Cadmium vacancies and their defect formation energy and maximum shift of a host atom

We calculated the defect formation energy and maximum shift of a host atom of 8 cadmium vacancies with r2SCAN, using VASP 6.6.1, and the results are listed below.

| crystal | crystal structure | defect | defect formation energy (eV) | max. shift of a host atom (Å) |
|---|---|---|---|---|
| CdO | wurtzite | Cd vacancy, cell of 35 atoms | 3.123 | 0.813 |
| Cd3TeSeS | P3m1 | Cd vacancy (next to 3 S and 1 Te), cell of 35 atoms | 3.490 | 0.376 |
| CdHg2Te2Se | P3m1 | Cd vacancy, cell of 23 atoms | 2.635 | 0.296 |
| Cd3Se2S | I-4m2 | Cd vacancy (next to 4 Se), cell of 29 atoms | 3.921 | 0.215 |
| ZnCd3S4 | P-43m | Cd vacancy, cell of 31 atoms | 4.432 | 0.137 |
| Cd8SeS7 | Cmmm | Cd vacancy (site 4 of 4), cell of 31 atoms | 3.195 | 0.125 |
| Cd2SeS | P3m1 | Cd vacancy (next to 4 S), cell of 31 atoms | 4.338 | 0.100 |
| CdAg3 | P6_3/mmc | Cd vacancy, cell of 23 atoms | 0.752 | 0.056 |

The Cd vacancy in CdO comes out on top in maximum shift of a host atom, at 0.813 Å, while the Cd vacancy in CdAg3 sits at the bottom with 0.056 Å. We do not see any clear link between defect formation energy and maximum shift of a host atom for these crystals. The defects are neutral, and their energies are for atoms exchanged with the pure elements.